Using MACE, the densities of the 13 crystals that contain oxygen collected in this table were computed with MACE-MPA-0. As for the mean atomic mass, it is fixed by the formula and does not depend on the calculations. Whether each of these crystals can actually be made is not shown by such calculations. Some are known only on paper.

```
crystal	structure	mean atomic mass (u)	density (g/cm³)
TaTlO3	Fd-3m	86.67	9.235
LuGaO3	R32	58.54	8.226
Ba2SrHf3O9	Cmmm	69.45	7.876
LiHf2InO6	R3	57.47	7.596
Mg3CdHg4O8	Pm	69.73	7.397
NaLaHf2O6	Fm-3m	61.49	7.394
Ba4ZrTiSn2O12	I4/mmm	55.89	6.439
YGaIn2O6	R3	48.43	6.269
SrVO3	cubic perovskite	37.31	5.133
InCuC2O6	R-3	29.84	4.482
SiPbO4	I-4	49.88	4.310
NiCO3	R-3c	23.74	4.296
Ca6SiSnO2	P4/mmm	41.93	3.105
```

Crystals with a higher density tend to have a higher mean atomic mass as well. This does not hold for LuGaO3 compared with Mg3CdHg4O8. With a higher density, 8.226 g/cm³ versus 7.397 g/cm³, LuGaO3 nonetheless has a lower mean atomic mass, 58.54 u versus 69.73 u. For Mg3CdHg4O8 the mean atomic mass is higher than for LuGaO3, yet the density is lower. This follows from the volumes per atom, 15.65 Å³ for Mg3CdHg4O8 and 11.82 Å³ for LuGaO3: the extra room taken up by each atom of Mg3CdHg4O8 outweighs its greater mass. LiHf2InO6 and NaLaHf2O6 provide a further exception: with 7.596 g/cm³, the density of LiHf2InO6 is higher than the 7.394 g/cm³ of NaLaHf2O6, while the mean atomic mass of LiHf2InO6, at 57.47 u, is lower than that of NaLaHf2O6 (61.49 u). With 9.235 g/cm³, TaTlO3 shows the highest density in the table, while the lowest density, 3.105 g/cm³, belongs to Ca6SiSnO2. For SiPbO4 and NiCO3, the density is nearly identical (4.310 g/cm³ and 4.296 g/cm³), whereas the mean atomic mass differs markedly (49.88 u and 23.74 u).